# Table of band gap, mean nearest-neighbour distance and Debye temperature for crystals that contain tellurium

The table below lists the band gap, mean nearest-neighbour distance and Debye temperature of 9 crystals that contain tellurium, all calculated with LDA in CP2K 2026.2.

| crystal | band gap (eV) | mean nearest-neighbour distance (Å) | elastic Debye temperature (K) |
|---|---|---|---|
| CdTe (rock salt) | 0.000 | 2.99 | 200.74 |
| ZnHgTeSe (Pmm2) | 0.000 | 2.55 | 183.46 |
| GeBi2Te2Se2 (R-3m) | 0.000 | 2.89 | 183.01 |
| Cu2HgSiTe4 (Aem2) | 0.154 | 2.57 | 209.45 |
| Cd4TeSe3 (Pmm2) | 0.250 | 2.64 | 181.15 |
| Cs2HgSnTe4 (I-42m) | 0.529 | 3.01 | 123.97 |
| Zn4Te3Se (Pmm2) | 1.044 | 2.52 | 244.14 |
| ZnTe (zinc blende) | 1.380 | 2.61 | 233.90 |
| Rb2Te (antifluorite) | 1.825 | 3.60 | 118.41 |

On the whole, the mean nearest-neighbour distance falls as the Debye temperature rises. One departure concerns CdTe and Cd4TeSe3. With 200.74 K, CdTe has a higher Debye temperature than Cd4TeSe3 with 181.15 K, but its mean nearest-neighbour distance is larger: 2.99 Å compared with 2.64 Å. A second exception is ZnTe, which has a higher Debye temperature than ZnHgTeSe (233.90 K against 183.46 K), yet its mean nearest-neighbour distance is larger than that of ZnHgTeSe (2.61 Å against 2.55 Å).